## Notes on crystals of four elements: maximum atomic spin moments

This table gives the maximum atomic spin moments of 21 crystals of four elements. The values are results of calculations with r2SCAN in VASP 6.6.1. The crystal structures had been relaxed beforehand with PBE+U. The mean atomic mass in the table was not computed. It is fixed by the chemical formula.

```
crystal                  mean atomic mass (u)  max. spin moment of an atom (μB)
Ti2Mn3CoO8 (I2_12_12_1)                  32.0                              4.49
Na4NiTeO6 (P-1)                          31.2                              1.66
BaNaV2F11 (I4/m)                         31.4                              1.02
RbNa3Mn2F12 (P-4m2)                      27.3                              2.82
Ca2LiCo3O6 (Fmmm)                        30.0                              1.28
BaV2As2O8 (R-3)                          39.8                              2.49
VMnNi4O8 (Imm2)                          33.5                              3.75
Na2TlFeF6 (P2_1/c)                       42.0                              4.29
VZn3Fe8O16 (P-4m2)                       33.9                              4.11
CsVTlO3 (Cmcm)                           72.7                              1.04
CsVGeO4 (Pnma)                           45.8                              1.81
Ni3As4O6F6 (I-43m)                       36.1                              1.75
RbZn3FeF9 (P-6c2)                        36.3                              3.71
Ti2Mn2ZnO8 (Cmce)                        30.7                              3.73
Li4Mn3CoO8 (P2)                          23.7                              3.68
MgScV3O8 (Cc)                            26.9                              1.68
Ta2Mn2Cr2O9 (C2/c)                       48.0                              4.54
MnCo3P4O16 (Pm)                          25.5                              3.72
La2TiMnO7 (Cmc2_1)                       44.8                              2.81
K3FeAs2O8 (C2/c)                         32.2                              4.18
V3ZnAg4O8 (C2/m)                         48.6                              1.78
```

Among these crystals, the maximum atomic spin moment of Ta2Mn2Cr2O9 is largest, namely 4.54 μB. That of BaNaV2F11 is smallest, namely 1.02 μB. Knowing the maximum atomic spin moment of a crystal in this table does not tell us much about its mean atomic mass. A similar maximum atomic spin moment does not imply a similar mean atomic mass. For BaNaV2F11 the values are 1.02 μB and 31.4 u. For CsVTlO3 they are 1.04 μB and 72.7 u.